### Density and mean nearest-neighbour distance across crystals that contain nickel

Below are 7 crystals that contain nickel. The density and mean nearest-neighbour distance shown for them are MACE-MPA-0 results from MACE. The mean atomic mass is not a calculated result. It follows directly from the formula.

```
crystal    structure  density (g/cm³)  mean nearest-neighbour distance (Å)  mean atomic mass (u)
CoNi            Pmmn             8.96                                 2.48                  58.8
Al3NiRu2        Cmmm             7.22                                 2.54                  57.0
Ba2NiWO6       Fm-3m             7.38                                 2.17                  61.3
Ni8AsC        P4/mmm             7.13                                 2.09                  55.6
MnAlInNi      P4/mmm             7.24                                 2.63                  63.9
ZrInNi4        F-43m             8.81                                 2.59                  73.5
SrNiAgAs2      I-4m2             6.59                                 2.72                  80.8
```

In the table, SrNiAgAs2 has the largest mean nearest-neighbour distance. That value is 2.72 Å. At the other end sits Ni8AsC, with 2.09 Å. Now compare the mean atomic mass with the mean nearest-neighbour distance. Crystals whose mean atomic mass is higher mostly have a larger mean nearest-neighbour distance too. This is a tendency, not a strict rule. Ba2NiWO6 and Al3NiRu2 break the pattern. The mean atomic mass of Ba2NiWO6 is higher: 61.3 u against 57.0 u. But its mean nearest-neighbour distance is smaller: 2.17 Å against 2.54 Å.